These are my rev-vdW-DF2 results from VASP for 7 point defects in crystals that contain tantalum, listing the density of states near the Fermi level, maximum shift of a host atom and defect formation energy of each.

```
crystal,crystal structure,defect,DOS within 0.4 eV of the Fermi level (states/eV per atom),max. shift of a host atom (Å),defect formation energy (eV)
TaMoTe4,P-6m2,"Mo-on-Te antisite (next to 3 Mo), cell of 24 atoms",0.628,0.17,4.0
TaWTeS3,P3m1,"Te-on-W antisite, cell of 24 atoms",0.512,0.29,4.1
TaWSe3S,P3m1,"W-on-Se antisite (site 1 of 3), cell of 24 atoms",0.502,0.18,5.0
Zr2HfTaSe8,P2/m,"Se vacancy (next to 2 Hf and 1 Zr), cell of 23 atoms",0.490,0.06,3.6
TaPtSe4,P-3m1,"Pt interstitial, cell of 25 atoms",0.414,0.37,0.9
TaWSe4,P-3m1,"Ta vacancy, cell of 35 atoms",0.361,0.07,4.2
TaMoSe2S2,P-6m2,"Ta interstitial, cell of 25 atoms",0.289,0.17,0.4
```

The density of states near the Fermi level tells you little about the maximum shift of a host atom in this table. I don't see a consistent pattern. The Pt interstitial in TaPtSe4 has the largest maximum shift of a host atom in the table at 0.37 Å, and the Se vacancy in Zr2HfTaSe8 has the smallest maximum shift of a host atom at 0.06 Å.

All defects here are neutral, with energies given for atoms exchanged with the pure elements.